### Crystals that contain zinc: minimum direct gaps

The minimum direct gaps given here for 13 crystals that contain zinc are computed values. They come from HSE06@PBE calculations carried out with GPAW. Before these calculations, all structures had been relaxed with PBE. The mean atomic mass is derived from the formula of each crystal. It is not an output of the calculations.

\begin{tabular}{lrrr}
\hline
crystal & structure & mean atomic mass (u) & minimum direct gap (eV) \\
\hline
Ba2ZnBi2 & Ibam & 151.60 & 0.77 \\
Zn2Cd2TeSe3 & Pmm2 & 90.01 & 1.14 \\
ZnAs & Pbca & 70.15 & 1.20 \\
ZnCd3Te4 & P-43m & 114.13 & 1.37 \\
Zn3CdSe4 & Amm2 & 78.05 & 1.76 \\
ZnCdSeS & Cm & 72.21 & 1.90 \\
Mg3Zn2CdTe6 & Pm & 90.14 & 1.92 \\
Zn2CdS3 & I-4m2 & 56.56 & 2.57 \\
Zn8SeS7 & Pm & 51.65 & 2.86 \\
ZnHF & half-Heusler & 28.46 & 3.29 \\
ZnAlInO4 & Imma & 38.74 & 3.53 \\
MgZnO2 & P4/mmm & 30.42 & 4.22 \\
MgZnO2 & I4\_1/amd & 30.42 & 4.39 \\
\hline
\end{tabular}

The minimum direct gap of MgZnO2 (I4_1/amd) is the largest in this set, at 4.39 eV. At the other end, Ba2ZnBi2 has a minimum direct gap of 0.77 eV. There is an inverse tendency between mean atomic mass and minimum direct gap. Crystals with a higher mean atomic mass mostly show a smaller minimum direct gap.

An example against the trend is Mg3Zn2CdTe6. Its mean atomic mass of 90.14 u exceeds the 70.15 u of ZnAs. Its minimum direct gap of 1.92 eV is nonetheless larger than that of ZnAs, which is 1.20 eV. The 3 crystals that contain oxygen have a mean minimum direct gap of 4.05 eV. For the others, the mean is 1.88 eV.